Densities of states near the Fermi level for a set of crystals that contain gold

Below are the densities of states near the Fermi level of 6 crystals that contain gold. The values come from WC calculations done in FLEUR, not from measurement. The relaxation of the structures was carried out with LDA, before the calculations reported here. The mean atomic mass is listed for reference and follows from the formula, not from any calculation. The calculations do not establish that all of these crystals can be made, and a few of them exist only on paper.

| crystal | structure | DOS within 0.2 eV of the Fermi level (states/eV per atom) | mean atomic mass (u) |
|---|---|---|---|
| InAu3 | Pmmn | 0.31 | 176 |
| AgAuPd4Sn4 | Pm | 0.34 | 121 |
| Cu4AgAuSn4 | Pm | 0.35 | 103 |
| Ni4AgAuSn4 | Pm | 0.36 | 101 |
| LiCdAu2Pt4 | Pmmm | 0.50 | 162 |
| Au2Cl3 | R-3c | 0.86 | 100 |

As a rule, the mean atomic mass tends to be lower where the density of states near the Fermi level is higher. Compare LiCdAu2Pt4 and Cu4AgAuSn4: LiCdAu2Pt4 has a higher density of states near the Fermi level, 0.50 states/eV per atom against 0.35 states/eV per atom, and still its mean atomic mass of 162 u is higher than the 103 u of Cu4AgAuSn4. Splitting the table helps here: 3 crystals contain tin, with a mean density of states near the Fermi level of 0.35 states/eV per atom, while the other crystals average 0.56 states/eV per atom. At the top of the range in density of states near the Fermi level sits Au2Cl3 with 0.86 states/eV per atom, and at the bottom InAu3 with 0.31 states/eV per atom.